Oxygen vacancies in crystals that contain oxygen: maximum shift of a host atom, maximum gap near the Fermi level and outward shift of the neighbours

For 20 oxygen vacancies in crystals that contain oxygen, I computed the maximum shift of a host atom, maximum gap near the Fermi level and outward shift of the neighbours with VASP at the PBEsol level, and the results are collected in the following table.

```
crystal     crystal structure                                                                             defect  max. shift of a host atom (Å)  max. gap near the Fermi level (eV)  mean outward shift of neighbours (Å)
SiO2                     Ima2                                          O vacancy (site 3 of 3), cell of 35 atoms                           0.36                               5.330                                 -0.36
HfGeO4                 I4_1/a                                                        O vacancy, cell of 23 atoms                           0.35                               2.897                                 -0.35
AlGaIn2O6                  Cm                                         O vacancy (next to 3 In), cell of 29 atoms                           0.43                               1.905                                 -0.31
BaSnO3                 P4/mmm   O vacancy (site 2 of 2), −3% biaxial strain in the (001) plane, cell of 29 atoms                           0.63                               1.547                                 -0.30
Cu5Ag3O4                   Cm                                         O vacancy (next to 2 Cu), cell of 23 atoms                           0.47                               0.551                                 -0.26
KCu3O2                   R-3m                                                        O vacancy, cell of 23 atoms                           0.64                               1.195                                 -0.25
Ta2O5                    Pbam                                          O vacancy (site 3 of 3), cell of 27 atoms                           0.48                               2.233                                 -0.23
ScInSiGeO7                 P1                                          O vacancy (site 3 of 7), cell of 32 atoms                           0.72                               2.590                                 -0.17
Ag2O3                    Fdd2                                          O vacancy (2-fold site), cell of 29 atoms                           0.17                               0.359                                 -0.14
AlGaCu2O4               P-3m1                                O vacancy (next to 1 Cu and 3 Ga), cell of 31 atoms                           0.31                               1.682                                 -0.12
SiGeSn2O8                Cmmm                                O vacancy (next to 1 Ge and 2 Sn), cell of 23 atoms                           0.19                               1.544                                 -0.11
ZrTi3O8                    Pm                                          O vacancy (site 3 of 8), cell of 23 atoms                           0.35                               2.689                                 -0.10
Zn3CdSn2O8               Imm2                          O vacancy (next to 1 Cd, 1 Sn and 2 Zn), cell of 27 atoms                           0.38                               0.738                                 -0.08
MgZnO2                  P-3m1                                         O vacancy (next to 6 Zn), cell of 47 atoms                           0.08                               0.933                                 -0.08
Be4TeO7                 F-43m                                          O vacancy (4-fold site), cell of 47 atoms                           0.04                               2.123                                 -0.04
MgTa2O6              P4_2/mnm                                          O vacancy (site 2 of 2), cell of 35 atoms                           0.05                               2.312                                  0.00
MgO                 rock salt                                                        O vacancy, cell of 53 atoms                           0.01                               2.497                                  0.01
Ti3GeO8                    Pm                                          O vacancy (site 4 of 8), cell of 23 atoms                           1.20                               2.085                                  0.04
La2O3                   P-3m1  O vacancy (4-fold site), −1% biaxial strain in the (0001) plane, cell of 29 atoms                           0.14                               3.091                                  0.07
Ga2CdSnO6               P-3m1                                         O vacancy (next to 3 Sn), cell of 29 atoms                           0.66                               0.320                                  0.13
```

Of the crystals in the table, the O vacancy in SiO2 has the largest maximum gap near the Fermi level (5.330 eV) and the O vacancy in Ga2CdSnO6 the smallest (0.320 eV). In this table, the maximum shift of a host atom and the maximum gap near the Fermi level show no clear relation to each other. The 3 crystals that contain silicon have a mean maximum gap near the Fermi level of 3.155 eV, and the others one of 1.715 eV.